## Calculated Debye temperature and volume per atom for crystals of space group P3_121

For 9 crystals of space group P3_121, Debye temperature and volume per atom were calculated with MACE-MPA-0 in MACE. The table sums up what came out.

| crystal | elastic Debye temperature (K) | volume per atom (Å³) |
|---|---|---|
| CaLi2SiO4 | 655 | 11.1 |
| SiO2 | 565 | 13.4 |
| InNO4 | 475 | 10.6 |
| GeO2 | 345 | 14.4 |
| NiPO4 | 328 | 14.3 |
| GaSbO4 | 220 | 16.1 |
| CdTe | 174 | 32.2 |
| HgO | 149 | 18.1 |
| GaBiO4 | 122 | 16.5 |

Sorting by Debye temperature mostly sorts by volume per atom in reverse: crystals with a higher Debye temperature generally show a smaller volume per atom. The trend breaks for CdTe and GaBiO4. With 174 K against 122 K, the Debye temperature of CdTe is higher, while its volume per atom of 32.2 Å³ is larger than the 16.5 Å³ of GaBiO4. CdTe comes out on top for volume per atom with 32.2 Å³, while InNO4 sits at the bottom with 10.6 Å³.